The table covers 13 crystals that contain manganese. Each row gives the volume per atom and maximum atomic spin moment as calculated with PBE in VASP.

```
crystal,volume per atom (Å³),max. spin moment of an atom (μB)
VMn4Al8 (I4/mmm),14.35,1.56
MnSnS2 (C2/m),20.86,4.22
Nb3Mn2Al13 (Cmmm),15.36,2.23
Zr3Mn2Si3 (Amm2),17.54,3.11
CaMnPb (Imm2),25.56,3.81
YMn4In2Ni5 (P4/mbm),14.94,3.17
Nb2Mn4FeCo (P1),13.06,2.77
Rb2MnTe2 (Ibam),41.02,4.22
Mn3Ru2ReSi3 (Amm2),13.51,3.25
V3Mn2CoC (Fd-3m),11.38,1.85
La3Mn3Sn4 (Fdd2),26.04,3.49
MnPtSe2 (P-3m1),18.73,3.73
Mn6Ga2NiRh6 (Fd-3m),14.38,3.53
```

There is a tendency for the maximum atomic spin moment to be larger where the volume per atom is larger. An exception to this is Nb3Mn2Al13 compared with Mn3Ru2ReSi3. Its volume per atom is larger (15.36 Å³ against 13.51 Å³), and still its maximum atomic spin moment (2.23 μB) is smaller than that of Mn3Ru2ReSi3 (3.25 μB). Compare VMn4Al8 and Mn6Ga2NiRh6: almost equal in volume per atom (14.35 Å³ vs. 14.38 Å³), yet the maximum atomic spin moment differs clearly (1.56 μB vs. 3.53 μB). Rb2MnTe2 has the largest volume per atom in the table at 41.02 Å³, and V3Mn2CoC the smallest volume per atom at 11.38 Å³.